### Calculated density and mean nearest-neighbour distance of crystals of three elements

This table collects the density and mean nearest-neighbour distance of 12 crystals of three elements. The values come from PET-OMAD-S+D3(BJ) calculations carried out in UPET. The mean atomic mass follows directly from each formula and is not a calculated quantity.

| crystal | structure | density (g/cm³) | mean atomic mass (u) | mean nearest-neighbour distance (Å) |
|---|---|---|---|---|
| Ca3SbN | Pm-3m | 4.018 | 51.20 | 2.56 |
| Zn2NCl | P3m1 | 4.766 | 45.05 | 2.02 |
| BaBrF | P4/nmm | 5.505 | 78.74 | 2.85 |
| Ga3AlN4 | Pmc2_1 | 5.534 | 36.52 | 1.91 |
| ZnCd2Se3 | Imm2 | 5.779 | 87.85 | 2.48 |
| Si3SnO8 | C2/m | 5.252 | 27.58 | 1.80 |
| NbBiC2 | P6_3mc | 7.814 | 81.48 | 2.10 |
| ZrSiSe | P4/nmm | 6.359 | 66.09 | 2.64 |
| Al4Se3S3 | P2/m | 3.909 | 44.10 | 2.38 |
| ZrSiC2 | R3m | 4.598 | 35.83 | 1.96 |
| SrTiO3 | cubic perovskite | 5.285 | 36.70 | 2.09 |
| NaLi4F5 | I4/mmm | 2.740 | 14.57 | 1.95 |

No crystal in the table exceeds the mean nearest-neighbour distance of BaBrF, which is 2.85 Å. None falls below that of Si3SnO8, which is 1.80 Å. The mean nearest-neighbour distance and the mean atomic mass broadly increase together across the table. Ca3SbN and NbBiC2 depart from this. Ca3SbN has the larger mean nearest-neighbour distance (2.56 Å against 2.10 Å), yet its mean atomic mass is lower (51.20 u against 81.48 u). NbBiC2 and SrTiO3 are close in mean nearest-neighbour distance, at 2.10 Å and 2.09 Å, yet well apart in mean atomic mass, at 81.48 u and 36.70 u.